Overview of the calculated maximum zone-centre phonon frequency without LO shift, elastic constant C13, elastic constant C33 and formation energy of crystals that contain platinum

Calculations with PET-OMat-S, carried out in UPET, provided the maximum zone-centre phonon frequency without LO shift, elastic constant C13, elastic constant C33 and formation energy of the 16 crystals that contain platinum given in the table.

| crystal | structure | max. phonon at Γ, no LO shift (cm⁻¹) | C13 (GPa) | C33 (GPa) | formation energy (eV/atom) |
|---|---|---|---|---|---|
| PtW2Ge5 | P4/mmm | 169 | 133.1 | 153.45 | 0.4519 |
| Zn4Ni3Pt | R3 | 254 | 119.7 | 162.18 | -0.2106 |
| Cu2PtW | P4/mmm | 190 | 174.8 | 186.98 | 0.3205 |
| FeCo4Pt3 | I4/mmm | 242 | 102.7 | 210.12 | -0.0884 |
| Cu2AgPt | R-3m | 218 | 101.7 | 224.78 | -0.0277 |
| FeNi3Pt4 | P4mm | 236 | 118.3 | 230.63 | -0.1097 |
| FeNi3Pd3Pt | P-4m2 | 251 | 147.0 | 234.20 | -0.0483 |
| Fe2CoPt5 | P4/mmm | 206 | 128.5 | 248.18 | -0.1980 |
| CoCu6Pt | P-6m2 | 238 | 100.0 | 254.44 | 0.0403 |
| Fe2Co2Pt3 | I4mm | 254 | 166.4 | 258.36 | -0.1123 |
| Cu6PtRh | P-6m2 | 240 | 112.0 | 270.55 | -0.0365 |
| Pt2RuMo3Si3 | P3m1 | 330 | 148.9 | 280.64 | -0.1210 |
| CrPt3Si4 | R3 | 354 | 150.3 | 286.22 | -0.4081 |
| Al3CoPtRu | P4mm | 380 | 123.9 | 320.12 | -0.7686 |
| Fe2Co3Pt | P-3m1 | 260 | 89.1 | 355.63 | -0.0529 |
| PtRu4 | P-3m1 | 261 | 166.6 | 507.22 | 0.0003 |

Where the maximum zone-centre phonon frequency without LO shift is higher, the elastic constant C33 is mostly higher too. One deviation from the trend is found when Zn4Ni3Pt is compared with Fe2CoPt5: with a higher maximum zone-centre phonon frequency without LO shift (254 cm⁻¹ against 206 cm⁻¹), Zn4Ni3Pt nevertheless has an elastic constant C33 that is lower (162.18 GPa against 248.18 GPa).

Comparable values of the maximum zone-centre phonon frequency without LO shift are obtained for Fe2Co3Pt and PtRu4 (260 cm⁻¹ and 261 cm⁻¹). Their elastic constants C33, however, are clearly different: 355.63 GPa for Fe2Co3Pt and 507.22 GPa for PtRu4. The 3 crystals that contain ruthenium have a mean maximum zone-centre phonon frequency without LO shift of 324 cm⁻¹, whereas the mean for the remaining crystals is 239 cm⁻¹. The maximum zone-centre phonon frequency without LO shift ranges from 169 cm⁻¹ for PtW2Ge5 to 380 cm⁻¹ for Al3CoPtRu.

The calculations do not establish that each of these crystals can be made, and several are known only as hypothetical structures.